# Crystals of the CsCl type that contain copper: volume per atom and density

With r2SCAN in VASP 6.6.1, the volume per atom and density were calculated for 8 crystals of the CsCl type that contain copper. The table collects the results. Mean atomic masses are derived from the formulas and do not come from the calculations.

```json
[
  {"crystal": "NaCu", "volume per atom (Å³)": 19.20, "density (g/cm³)": 3.7, "mean atomic mass (u)": 43},
  {"crystal": "AlCu", "volume per atom (Å³)": 12.94, "density (g/cm³)": 5.8, "mean atomic mass (u)": 45},
  {"crystal": "YCu", "volume per atom (Å³)": 20.81, "density (g/cm³)": 6.1, "mean atomic mass (u)": 76},
  {"crystal": "CuI", "volume per atom (Å³)": 24.54, "density (g/cm³)": 6.4, "mean atomic mass (u)": 95},
  {"crystal": "CuF", "volume per atom (Å³)": 10.26, "density (g/cm³)": 6.7, "mean atomic mass (u)": 41},
  {"crystal": "CuO", "volume per atom (Å³)": 8.79, "density (g/cm³)": 7.5, "mean atomic mass (u)": 40},
  {"crystal": "ZnCu", "volume per atom (Å³)": 12.48, "density (g/cm³)": 8.6, "mean atomic mass (u)": 64},
  {"crystal": "CuRu", "volume per atom (Å³)": 12.64, "density (g/cm³)": 10.8, "mean atomic mass (u)": 82}
]
```

- The largest volume per atom in the table belongs to CuI, at 24.54 Å³, and the smallest to CuO, at 8.79 Å³.
- A higher mean atomic mass usually goes with a larger volume per atom in this table, with some exceptions.
- Against this tendency, ZnCu has a higher mean atomic mass than NaCu (64 u against 43 u) but a smaller volume per atom (12.48 Å³ against 19.20 Å³).